The table below lists the mean nearest-neighbour distance, work function and density of states near the Fermi level of 8 films with (001) faces, as calculated with PBEsol in the unnamed code.

```json
[
  {"crystal": "NbB(001)", "crystal structure": "Cmcm", "film": "6.3 Å", "mean nearest-neighbour distance (Å)": 2.04, "work function (eV)": 3.61, "DOS within 0.2 eV of the Fermi level (states/eV per atom)": 0.3},
  {"crystal": "CuAsS(001)", "crystal structure": "–", "film": "11 Å, As at the surface", "mean nearest-neighbour distance (Å)": 2.21, "work function (eV)": 4.87, "DOS within 0.2 eV of the Fermi level (states/eV per atom)": 0.4},
  {"crystal": "NiSi(001)", "crystal structure": "–", "film": "14 Å, Ni at the surface", "mean nearest-neighbour distance (Å)": 2.26, "work function (eV)": 4.48, "DOS within 0.2 eV of the Fermi level (states/eV per atom)": 0.4},
  {"crystal": "TiAl2Co3(001)", "crystal structure": "–", "film": "12 Å, Ti at the surface", "mean nearest-neighbour distance (Å)": 2.42, "work function (eV)": 3.84, "DOS within 0.2 eV of the Fermi level (states/eV per atom)": 1.0},
  {"crystal": "PdSe2(001)", "crystal structure": "Pa-3", "film": "12.7 Å", "mean nearest-neighbour distance (Å)": 2.46, "work function (eV)": 4.88, "DOS within 0.2 eV of the Fermi level (states/eV per atom)": 0.5},
  {"crystal": "V4Pd5(001)", "crystal structure": "–", "film": "7 Å, Pd at the surface", "mean nearest-neighbour distance (Å)": 2.51, "work function (eV)": 4.51, "DOS within 0.2 eV of the Fermi level (states/eV per atom)": 1.1},
  {"crystal": "SnBi(001)", "crystal structure": "Cmce", "film": "9.7 Å", "mean nearest-neighbour distance (Å)": 3.08, "work function (eV)": 4.07, "DOS within 0.2 eV of the Fermi level (states/eV per atom)": 0.6},
  {"crystal": "Th2SnSb(001)", "crystal structure": "–", "film": "13 Å, Sn at the surface", "mean nearest-neighbour distance (Å)": 3.12, "work function (eV)": 3.97, "DOS within 0.2 eV of the Fermi level (states/eV per atom)": 0.7}
]
```

The density of states near the Fermi level is highest for V4Pd5(001), with 1.1 states/eV per atom, and lowest for NbB(001), with 0.3 states/eV per atom. As a rule, those crystals whose mean nearest-neighbour distance is larger also have a density of states near the Fermi level that is higher. Not every pair follows the trend. SnBi(001), whose mean nearest-neighbour distance is larger than that of TiAl2Co3(001) (3.08 Å versus 2.42 Å), has a density of states near the Fermi level of 0.6 states/eV per atom, which is lower than the 1.0 states/eV per atom found for TiAl2Co3(001). A similar mean nearest-neighbour distance does not imply a similar density of states near the Fermi level: TiAl2Co3(001) and PdSe2(001) have mean nearest-neighbour distances of 2.42 Å and 2.46 Å but densities of states near the Fermi level of 1.0 states/eV per atom and 0.5 states/eV per atom.